I've put the elastic constant C33, elastic constant C44, longitudinal speed of sound and Poisson's ratio of 8 crystals that contain selenium into the table below. The figures come from LDA calculations run in GPAW.

<table>
<tr><th>crystal</th><th>structure</th><th>C33 (GPa)</th><th>C44 (GPa)</th><th>longitudinal speed of sound (km/s)</th><th>Poisson's ratio</th></tr>
<tr><td>InTlSe2</td><td>I4/mcm</td><td>87</td><td>16</td><td>2.777</td><td>0.295</td></tr>
<tr><td>GaTlSe2</td><td>I4/mcm</td><td>101</td><td>18</td><td>2.938</td><td>0.292</td></tr>
<tr><td>AlTlSe2</td><td>I4/mcm</td><td>106</td><td>18</td><td>3.119</td><td>0.288</td></tr>
<tr><td>CsRbMgSe2</td><td>P-4m2</td><td>46</td><td>11</td><td>3.237</td><td>0.326</td></tr>
<tr><td>SiSe2</td><td>I-42d</td><td>44</td><td>32</td><td>3.369</td><td>0.250</td></tr>
<tr><td>HgAl2Se4</td><td>I-4</td><td>59</td><td>32</td><td>3.552</td><td>0.275</td></tr>
<tr><td>GeSe</td><td>R3m</td><td>67</td><td>51</td><td>4.265</td><td>0.213</td></tr>
<tr><td>LiAlSe2</td><td>R-3m</td><td>89</td><td>32</td><td>5.052</td><td>0.206</td></tr>
</table>

Broadly, the higher the elastic constant C44, the lower the Poisson's ratio, though the rule is not strict. GeSe goes against this: its elastic constant C44 is higher than that of LiAlSe2 (51 GPa against 32 GPa), yet its Poisson's ratio is higher (0.213 against 0.206). GeSe has the highest elastic constant C44 in the table, at 51 GPa, and CsRbMgSe2 the lowest, at 11 GPa. The mean elastic constant C44 is 17 GPa for the 3 crystals that contain thallium and 32 GPa for all the others.